Quasiparticle mass enhancement, maximum lasting d-shell moment and Sommerfeld coefficient of crystals of space group Amm2 that contain nitrogen

Calculated values, PBEsol+DMFT in w2dynamics: quasiparticle mass enhancement, maximum lasting d-shell moment and Sommerfeld coefficient for 13 crystals of space group Amm2 that contain nitrogen, one row per crystal. The structures are not relaxed at this level. I took them from an r2SCAN relaxation done beforehand. The calculations assume a paramagnet at 600 K. I took the mean atomic mass from the formula, not from the calculations.

| crystal | mean atomic mass (u) | mass enhancement | max. lasting moment of a d shell (μB) | Sommerfeld coefficient γ (mJ/(K²·mol of atoms)) |
|---|---|---|---|---|
| Hf2TiTaN2 | 102.3 | 1.0 | 0.07 | 0.93 |
| Ta2VN3 | 75.8 | 1.2 | 0.00 | 0.16 |
| ZrTiW2N2 | 89.1 | 1.0 | 0.10 | 1.89 |
| TaNb2CN2 | 67.8 | 1.1 | 0.09 | 1.23 |
| ZrW2MoN2 | 97.1 | 1.0 | 0.10 | 1.45 |
| ZrHf2TiN2 | 87.3 | 1.1 | 0.08 | 1.23 |
| TiW2CN2 | 75.9 | 1.0 | 0.05 | 0.10 |
| NbW2CN2 | 83.4 | 1.0 | 0.03 | 0.96 |
| V3CN2 | 32.1 | 1.2 | 0.10 | 0.77 |
| Nb3CN2 | 53.1 | 1.1 | 0.04 | 0.57 |
| ZrHfTiAlN | 71.7 | 1.1 | 0.10 | 1.39 |
| ZrVW2N2 | 89.6 | 1.1 | 0.20 | 1.56 |
| TiTa2N3 | 75.3 | 1.1 | 0.16 | 1.33 |

Where the maximum lasting d-shell moment is larger, the Sommerfeld coefficient is usually larger too. The rule is not strict. One exception is V3CN2: its maximum lasting d-shell moment is larger than that of ZrHf2TiN2 (0.10 μB against 0.08 μB), yet its Sommerfeld coefficient is smaller (0.77 mJ/(K²·mol of atoms) against 1.23 mJ/(K²·mol of atoms)).

Of all rows, ZrTiW2N2 shows the largest Sommerfeld coefficient, at 1.89 mJ/(K²·mol of atoms). The smallest Sommerfeld coefficient belongs to TiW2CN2, at 0.10 mJ/(K²·mol of atoms). Averaged over the 5 crystals that contain zirconium, the Sommerfeld coefficient is 1.50 mJ/(K²·mol of atoms). For the rest it is 0.76 mJ/(K²·mol of atoms).